## Films with (010) faces: surface energy, mean nearest-neighbour distance and work function

The table below covers 6 films with (010) faces. For each one it gives the surface energy, mean nearest-neighbour distance and work function as I computed them with PBEsol in GPAW.

| crystal | crystal structure | film | surface energy (J/m²) | mean nearest-neighbour distance (Å) | work function (eV) |
|---|---|---|---|---|---|
| W6C5(010) | C2/m | 9.1 Å | 3.084 | 2.1047 | 4.780 |
| FeNiB2(010) | Pmn2_1 | 15.3 Å | 2.810 | 1.9486 | 4.556 |
| AlGa(010) | Cm | 5.9 Å | 0.858 | 2.7531 | 4.424 |
| Rb2Pd3Se4(010) | Fddd | 5.5 Å | 0.721 | 2.6182 | 3.623 |
| AuPdSn8(010) | C222 | 17.4 Å | 0.467 | 2.7706 | 4.062 |
| Mo2C(010) | Pbcn | 9.0 Å | 3.378 | 2.0652 | 4.226 |

The mean nearest-neighbour distance ranges from 1.9486 Å for FeNiB2(010) up to 2.7706 Å for AuPdSn8(010). I see a tendency for a larger mean nearest-neighbour distance to come with a lower surface energy, with a few entries that don't follow it. It doesn't hold for every pair. For W6C5(010) I get a mean nearest-neighbour distance of 2.1047 Å and a surface energy of 3.084 J/m², for FeNiB2(010) a mean nearest-neighbour distance of 1.9486 Å and a surface energy of 2.810 J/m², so W6C5(010) has the larger mean nearest-neighbour distance but its surface energy is higher.